## Computed density and net spin moment per atom of crystals of space group P3m1

In this experiment 6 crystals of space group P3m1 were calculated with SCAN in VASP, and their density and net spin moment per atom are set out below.

| crystal | density (g/cm³) | net moment per atom (μB) |
|---|---|---|
| NiCuIr | 14.433 | 0.288 |
| Co2AgRh | 10.423 | 1.054 |
| EuSnN2 | 6.964 | 1.660 |
| EuGeN2 | 6.727 | 1.688 |
| EuSiN2 | 6.412 | 1.749 |
| AlFeAsN | 4.442 | 1.120 |

The net spin moment per atom ranges from 0.288 μB for NiCuIr to 1.749 μB for EuSiN2. On the whole, the density is lower where the net spin moment per atom is larger. EuGeN2 and AlFeAsN do not fit the pattern. With 1.688 μB, EuGeN2 has a larger net spin moment per atom than AlFeAsN with 1.120 μB, yet the density of EuGeN2 (6.727 g/cm³) is higher than that of AlFeAsN (4.442 g/cm³). A mean net spin moment per atom of 1.699 μB is found for the 3 crystals that contain europium, and of 0.821 μB for the rest.